# Results for single layers that contain sulfur: density of states near the Fermi level, mean nearest-neighbour distance and work function

The table below lists the density of states near the Fermi level, mean nearest-neighbour distance and work function of 15 single layers that contain sulfur, calculated with PBEsol in VASP.

```
crystal,DOS within 0.2 eV of the Fermi level (states/eV per atom),mean nearest-neighbour distance (Å),work function (eV)
TiSnS4,0.1,2.46,6.271
GeSeS,0.2,2.46,5.682
Hf3Te2Se3S,0.2,2.65,4.864
TiMo2S6,0.2,2.38,5.740
Ta2PbS6,0.3,2.51,5.891
Ta2AgS4,0.3,2.50,5.628
NaTa2S4,0.3,2.51,5.701
ReMo2S6,0.5,2.37,4.240
ZrWS4,0.5,2.45,5.304
HfWS4,0.5,2.44,6.047
TaNbSe2S2,0.5,2.50,5.015
TiMoS4,0.5,2.39,6.138
Ta2MoS6,0.6,2.42,5.987
Pt2WS6,0.6,2.38,4.965
Ti2MoS6,0.7,2.39,6.036
```

Within this table, knowing the work function of a crystal tells one little about its mean nearest-neighbour distance.